We report the density and mean nearest-neighbour distance of 9 crystals of three elements, calculated at the PBEsol level with Quantum ESPRESSO. The column for mean atomic mass is taken from the formula and is not a result of the calculations.

```
crystal  structure  mean atomic mass (u)  density (g/cm³)  mean nearest-neighbour distance (Å)
Co4SiGe      P-6m2                    56            8.727                                2.297
BaCa3O4       C2/m                    40            4.328                                2.376
VPt4Ge       P-6m2                   151           16.893                                2.551
HfGeTe      P4/nmm                   126           10.114                                2.830
Ta4C3N        Fmm2                    97           14.450                                2.232
Sc2AlN3       C2/m                    26            4.292                                2.132
YScO3       I4/mcm                    36            4.979                                2.089
ZnPtF6        R-3m                    47            4.277                                1.968
Ga2SbP      Pmc2_1                    73            5.071                                2.430
```

Values of the mean nearest-neighbour distance range from 1.968 Å for ZnPtF6 to 2.830 Å for HfGeTe. A larger mean nearest-neighbour distance is, for the most part, accompanied by a higher mean atomic mass. Comparing BaCa3O4 with Ta4C3N illustrates a departure from the trend. With a mean nearest-neighbour distance of 2.376 Å against 2.232 Å, BaCa3O4 might be expected to follow the pattern, yet its mean atomic mass of 40 u is lower than the 97 u found for Ta4C3N.